### Computed elastic constant C44 and lattice parameter a of crystals of the CsCl type

This entry collects elastic constant C44 and lattice parameter a of 11 crystals of the CsCl type, each obtained with PBE in CP2K 2026.2.

| crystal | C44 (GPa) | a (Å) |
|---|---|---|
| AlIr | 130.94 | 3.0141 |
| GaRu | 107.87 | 3.0338 |
| LiPt | 71.00 | 2.9542 |
| LiCu | 43.48 | 2.9577 |
| YTl | 31.42 | 3.8027 |
| CaY | 25.26 | 4.1580 |
| LiPb | 13.76 | 3.6102 |
| TlI | 4.61 | 4.3060 |
| InI | 3.99 | 4.2568 |
| RbI | 3.25 | 4.4958 |
| KI | 2.22 | 4.3384 |

The lattice parameter a of RbI, 4.4958 Å, is the largest lattice parameter a listed, while that of LiPt, 2.9542 Å, is the smallest lattice parameter a. In general, the lattice parameter a is smaller where the elastic constant C44 is higher. AlIr and LiPt go against this tendency: AlIr has the higher elastic constant C44 (130.94 GPa against 71.00 GPa), yet its lattice parameter a is larger (3.0141 Å against 2.9542 Å). For the 4 crystals that contain iodine, the mean lattice parameter a comes to 4.3492 Å, while the other crystals give 3.3615 Å.